### Results for point defects in crystals that contain molybdenum: outward shift of the neighbours, defect formation energy and maximum shift of a host atom

The following table gives the outward shift of the neighbours, defect formation energy and maximum shift of a host atom of 12 point defects in crystals that contain molybdenum. Every value in it was calculated with PBE in Quantum ESPRESSO.

| crystal | crystal structure | defect | mean outward shift of neighbours (Å) | defect formation energy (eV) | max. shift of a host atom (Å) |
|---|---|---|---|---|---|
| TiNb2Mo2N5 | P3m1 | Ti-on-Mo antisite (site 1 of 2), cell of 40 atoms | -0.006 | -3.41 | 0.02 |
| WMoN2 | P-6m2 | Mo-on-W antisite, +1% biaxial strain in the (0001) plane, cell of 36 atoms | 0.032 | -0.44 | 0.04 |
| WMo3N4 | P-6m2 | Mo vacancy (site 1 of 2), cell of 31 atoms | 0.028 | 0.82 | 0.18 |
| MoGe2 | I4/mmm | Ge vacancy, cell of 26 atoms | -0.026 | 1.80 | 0.32 |
| GaMo6Sb | Pm-3 | Sb vacancy, cell of 31 atoms | -0.110 | 1.87 | 0.11 |
| W2MoSi6 | C222 | W vacancy, cell of 35 atoms | -0.081 | 2.18 | 0.13 |
| MoS2 | – | S vacancy, sheet, cell of 35 atoms | -0.003 | 2.31 | 0.09 |
| MoSiGe | I4mm | Ge vacancy, cell of 26 atoms | -0.017 | 2.40 | 0.19 |
| NbVMo2O10 | P4mm | O vacancy (next to 1 V), cell of 27 atoms | 0.816 | 2.99 | 0.82 |
| W3MoSi8 | Pmmm | W vacancy (site 2 of 2), cell of 23 atoms | -0.058 | 3.15 | 0.07 |
| AlPtMo6 | Pm-3 | Al vacancy, cell of 31 atoms | -0.035 | 3.82 | 0.04 |
| W2MoS6 | – | W vacancy (site 1 of 2), sheet, cell of 26 atoms | 0.019 | 6.72 | 0.09 |

At one end of the range in defect formation energy stands the W vacancy in W2MoS6 with 6.72 eV, at the other the Ti-on-Mo antisite in TiNb2Mo2N5 with -3.41 eV. If there is a connection between defect formation energy and outward shift of the neighbours in these crystals, the table does not show it clearly. The mean defect formation energy is -1.01 eV for the 3 crystals that contain nitrogen and 3.03 eV for all others.